Table of band gap, surface energy and electron affinity for films that contain aluminium

For each of 13 films that contain aluminium the table gives band gap, surface energy and electron affinity from PBEsol calculations run in VASP.

```
crystal           crystal structure    film  band gap (eV)  surface energy (J/m²)  electron affinity (eV)
AlGa2In3P6(100)                  C2   6.0 Å            0.7                    0.8                     4.8
AlInO3(100)                    C2/m   6.3 Å            2.6                    0.5                     4.2
Al5As3P2(010)                    Cm   7.9 Å            1.1                    0.9                     4.4
CaAl2O4(010)                 P2_1/m   7.5 Å            4.0                    1.0                     1.5
AlGaInAs3(11-20)               P3m1   6.2 Å            0.3                    0.7                     4.8
ScAlN2(11-20)                  R-3m   6.0 Å            1.2                    2.6                     2.8
Al4C3(11-20)                   R-3m   8.3 Å            1.0                    2.0                     3.9
AlGaAsP(010)                 Pmc2_1  20.4 Å            0.9                    0.6                     4.2
AlIn4Sb2P3(010)                  Cm   6.4 Å            0.5                    0.6                     4.6
AlGaInP3(010)                  Imm2   9.9 Å            0.9                    0.8                     4.5
AlInP2(010)                      Cm   4.0 Å            2.1                    0.6                     3.7
AlGa2As3(11-20)                P3m1   8.0 Å            1.0                    0.7                     4.2
LaAlH6(11-20)                  R-3m  16.1 Å            2.1                    0.6                     3.3
```

The largest band gap belongs to CaAl2O4(010), at 4.0 eV, and the smallest band gap to AlGaInAs3(11-20), at 0.3 eV. Sorting by band gap roughly reverses the order by electron affinity, with smaller electron affinities mostly among crystals of larger band gap.

The tendency fails for AlInO3(100) compared with ScAlN2(11-20). Its band gap is larger (2.6 eV against 1.2 eV), but its electron affinity is larger (4.2 eV against 2.8 eV). Likewise, Al5As3P2(010) has a larger band gap than AlGaAsP(010) (1.1 eV vs. 0.9 eV), while its electron affinity is larger (4.4 eV vs. 4.2 eV). Averaged over the 5 crystals that contain gallium, the band gap is 0.8 eV, against 1.8 eV for the rest.